**Point defects in crystals that contain aluminium: maximum atomic spin moment and maximum gap near the Fermi level**

The table lists 9 point defects in crystals that contain aluminium with their maximum atomic spin moment and maximum gap near the Fermi level. Every value comes from my PBE calculations in Quantum ESPRESSO 7.5.

```json
[
  {"crystal": "MgAlGaO4", "crystal structure": "Imma", "defect": "Al vacancy, cell of 27 atoms", "max. spin moment of an atom (μB)": 0.41, "max. gap near the Fermi level (eV)": 2.93},
  {"crystal": "AlCl3", "crystal structure": "–", "defect": "Si-doped, sheet, cell of 32 atoms", "max. spin moment of an atom (μB)": 0.32, "max. gap near the Fermi level (eV)": 2.63},
  {"crystal": "AlInO3", "crystal structure": "R32", "defect": "25% Cd", "max. spin moment of an atom (μB)": 0.12, "max. gap near the Fermi level (eV)": 1.86},
  {"crystal": "Al2GaN3", "crystal structure": "Cm", "defect": "H interstitial, cell of 25 atoms", "max. spin moment of an atom (μB)": 0.08, "max. gap near the Fermi level (eV)": 2.42},
  {"crystal": "Al2O3", "crystal structure": "C2/m", "defect": "12.5% Ge", "max. spin moment of an atom (μB)": 0.15, "max. gap near the Fermi level (eV)": 2.19},
  {"crystal": "Al5BN6", "crystal structure": "R3", "defect": "B vacancy, cell of 47 atoms", "max. spin moment of an atom (μB)": 0.42, "max. gap near the Fermi level (eV)": 3.58},
  {"crystal": "AlGa3O6", "crystal structure": "R3", "defect": "Ga vacancy (site 3 of 3), cell of 39 atoms", "max. spin moment of an atom (μB)": 0.41, "max. gap near the Fermi level (eV)": 2.88},
  {"crystal": "AlGa2B2N5", "crystal structure": "Imm2", "defect": "C-doped, cell of 50 atoms", "max. spin moment of an atom (μB)": 0.27, "max. gap near the Fermi level (eV)": 2.11},
  {"crystal": "ScAlO3", "crystal structure": "Cm", "defect": "16.7% Ti", "max. spin moment of an atom (μB)": 0.44, "max. gap near the Fermi level (eV)": 2.90}
]
```

Of all the crystals here, ScAlO3 with 16.7% Ti has the largest maximum atomic spin moment, 0.44 μB, and the H interstitial in Al2GaN3 the smallest maximum atomic spin moment, 0.08 μB. As far as I can see, maximum atomic spin moment and maximum gap near the Fermi level tend to rise together here. C-doped AlGa2B2N5 and the H interstitial in Al2GaN3 don't fit the trend. Although C-doped AlGa2B2N5 has the larger maximum atomic spin moment (0.27 μB versus 0.08 μB), its maximum gap near the Fermi level is smaller: 2.11 eV against 2.42 eV.